Calculated phonon-limited resistivity at 300 K, volume per atom and density of 10 crystals that contain zirconium. Method PBEsol, program unnamed.

```
crystal   structure  resistivity from phonons at 300 K (μΩ cm)  volume per atom (Å³)  density (g/cm³)
Zr2N           Pnnm                                       23.1                15.724              6.9
ZrTi2O         Cmmm                                       28.8                14.405              5.8
ZrTi2N         Cmmm                                       17.3                14.721              5.7
ZrTi2C         Cmmm                                       28.6                15.434              5.4
ZrNi2Si2     I4/mmm                                       12.3                13.410              6.6
Zr2Si         P-62m                                       49.0                19.267              6.0
Zr3CN2        P-3m1                                       13.5                12.125              7.2
Zr4C3N        Pm-3m                                       16.9                12.492              6.9
Zr3O         P6_322                                      108.2                17.409              6.9
Sc2ZrN3       P-3m1                                       15.9                11.347              5.4
```

Crystals with a higher phonon-limited resistivity at 300 K mostly have a larger volume per atom. Against the trend, ZrTi2O has a higher phonon-limited resistivity at 300 K than Zr2N, 28.8 μΩ cm against 23.1 μΩ cm, while its volume per atom of 14.405 Å³ is smaller than the 15.724 Å³ of Zr2N. Of all entries, Zr3O has the highest phonon-limited resistivity at 300 K and ZrNi2Si2 the lowest phonon-limited resistivity at 300 K, with 108.2 μΩ cm and 12.3 μΩ cm. The 5 crystals that contain nitrogen have a mean phonon-limited resistivity at 300 K of 17.3 μΩ cm, the others 45.4 μΩ cm.